Band gap and formation energy for crystals of space group P2/m that contain oxygen: calculated values

The following table holds calculated values of the band gap and formation energy for 8 crystals of space group P2/m that contain oxygen. The calculations were done with PBEsol in ABINIT. Unlike the other columns, the mean atomic mass follows from the formula and not from the calculations.

```
crystal    band gap (eV)  mean atomic mass (u)  formation energy (eV/atom)
Zr2HfGeO8          2.288                    47                       -3.01
ScAlCu2O4          1.976                    33                       -2.22
Nb2O5              1.684                    38                       -2.69
HfGeSn2O8          1.475                    51                       -2.15
AlGaCu2O4          1.437                    36                       -1.74
ScInCu2O4          1.373                    44                       -1.75
AlInCu2O4          1.037                    42                       -1.57
GaInCu2O4          0.526                    47                       -1.23
```

Of all crystals listed, GaInCu2O4 has the highest formation energy, at -1.23 eV/atom, and Zr2HfGeO8 the lowest, at -3.01 eV/atom. The formation energy and the band gap broadly run in opposite directions: the crystals with a higher formation energy mostly have a smaller band gap. Against this tendency, ScAlCu2O4 has a higher formation energy than Nb2O5 (-2.22 eV/atom against -2.69 eV/atom) and still a larger band gap (1.976 eV against 1.684 eV). Averaged over the 5 crystals that contain copper, the formation energy comes to -1.70 eV/atom. The other crystals give a mean of -2.62 eV/atom.